The table lists the defect formation energy, gap between filled and empty levels and maximum shift of a host atom of 18 point defects in crystals that contain tin. All values were calculated with r2SCAN+D3(BJ) in VASP 6.6.1.

| crystal | crystal structure | defect | defect formation energy (eV) | gap between filled and empty levels (eV) | max. shift of a host atom (Å) |
|---|---|---|---|---|---|
| TiSnSeS3 | P3m1 | Ti vacancy (next to 3 S and 3 Se), cell of 35 atoms | 5.7 | 0.3 | 1.0 |
| Sn4SeS7 | Pm | Sn vacancy (site 3 of 4), cell of 23 atoms | 4.6 | 0.6 | 1.3 |
| HfSnS4 | P-3m1 | Sn vacancy, cell of 23 atoms | 3.8 | 1.2 | 1.0 |
| PtSnS4 | P-3m1 | Sn vacancy, cell of 23 atoms | 3.7 | 1.2 | 1.0 |
| PtSn3S8 | C2/m | Sn vacancy (site 1 of 2), cell of 23 atoms | 3.7 | 1.4 | 1.1 |
| HfSnSe4 | P-3m1 | Sn vacancy, cell of 23 atoms | 3.1 | 0.6 | 1.0 |
| ZrSnSeS3 | P3m1 | Se-on-Sn antisite, cell of 24 atoms | 2.2 | 1.0 | 0.0 |
| BaSnF4 | P4/nmm | Sn vacancy, cell of 23 atoms | 2.2 | 4.0 | 2.2 |
| HfSnSeS3 | P3m1 | S vacancy (site 1 of 3), cell of 23 atoms | 2.1 | 0.9 | 0.7 |
| Pt2SnSe3S3 | P3m1 | Sn interstitial, cell of 37 atoms | 1.3 | 0.0 | 0.4 |
| GeSn3Se4S4 | P-3m1 | Ge interstitial, cell of 37 atoms | 1.1 | 0.0 | 0.2 |
| SnSe2 | CdI2 type | H interstitial, cell of 28 atoms | 0.8 | 0.0 | 0.3 |
| Sn3Se5S | P31m | H interstitial, cell of 28 atoms | 0.6 | 0.0 | 0.2 |
| Sn4Se7S | Pm | S-on-Se antisite (site 2 of 7), cell of 24 atoms | -0.2 | 1.0 | 0.0 |
| Sn2SeS3 | Cm | S-on-Se antisite (site 2 of 2), cell of 24 atoms | -0.2 | 1.5 | 0.0 |
| GeSnS4 | P3m1 | Sn-on-Ge antisite, cell of 24 atoms | -0.8 | 1.1 | 0.1 |
| SnS2 | CdI2 type | Li interstitial, cell of 28 atoms | -1.7 | 0.0 | 0.2 |
| MgSn3O4 | Pmm2 | Mg-on-Sn antisite (site 2 of 2), cell of 32 atoms | -2.2 | 1.0 | 0.3 |

- The Ti vacancy in TiSnSeS3 has the highest defect formation energy, 5.7 eV. The Mg-on-Sn antisite in MgSn3O4 has the lowest defect formation energy, -2.2 eV.
- Crystals with a larger maximum shift of a host atom tend to have a higher defect formation energy.
- The Mg-on-Sn antisite in MgSn3O4 and the Se-on-Sn antisite in ZrSnSeS3 go against this trend. The maximum shift of a host atom of the Mg-on-Sn antisite in MgSn3O4 is larger (0.3 Å against 0.0 Å). Yet its defect formation energy is lower: -2.2 eV against 2.2 eV.
- Likewise, the Sn vacancy in BaSnF4 has a larger maximum shift of a host atom than the Ti vacancy in TiSnSeS3 (2.2 Å vs. 1.0 Å) but a lower defect formation energy (2.2 eV vs. 5.7 eV).

The energies are for neutral defects. Atoms are taken from or given to the pure elements.